I ran PET-OMat-S calculations in UPET for 12 crystals that contain palladium, and the table gives their formation energy, mean nearest-neighbour distance and density. I did not calculate the mean atomic mass. It comes directly from the chemical formula.

| crystal | structure | formation energy (eV/atom) | mean nearest-neighbour distance (Å) | mean atomic mass (u) | density (g/cm³) |
|---|---|---|---|---|---|
| NiPdSi | Amm2 | -0.56 | 2.36 | 64 | 8.2 |
| SrPdGe3 | I4mm | -0.55 | 2.68 | 82 | 6.4 |
| Fe3Ni4Pd3Pt2 | P2/m | -0.12 | 2.59 | 93 | 11.7 |
| PdSe | P4_2/m | -0.33 | 2.47 | 93 | 7.5 |
| MnFePd6 | P4/mmm | -0.19 | 2.74 | 94 | 10.5 |
| Pd2Ge | P-62m | -0.53 | 2.56 | 95 | 10.3 |
| Pd2GeSn | Pmn2_1 | -0.48 | 2.61 | 101 | 9.2 |
| Ag3Pd | Pnnm | -0.05 | 2.87 | 108 | 10.5 |
| MnFe2Pd5Pt2 | P4mm | -0.11 | 2.67 | 109 | 12.4 |
| Au3Pd3Sn2 | Amm2 | -0.27 | 2.84 | 143 | 13.3 |
| PdBiSb | P-1 | -0.23 | 2.81 | 146 | 9.7 |
| Pd2PtBi3 | R-3c | -0.28 | 2.88 | 172 | 12.2 |

In this set, Ag3Pd has the highest formation energy and NiPdSi the lowest formation energy, with values of -0.05 eV/atom and -0.56 eV/atom. Where the formation energy is higher, the density is mostly higher too. Against this trend, Ag3Pd has a density of 10.5 g/cm³, which is lower than the 13.3 g/cm³ of Au3Pd3Sn2, although its formation energy of -0.05 eV/atom is higher than the -0.27 eV/atom of Au3Pd3Sn2. I split the table into the 3 crystals that contain germanium and the others. The mean formation energy is -0.52 eV/atom in the first group and -0.24 eV/atom in the second.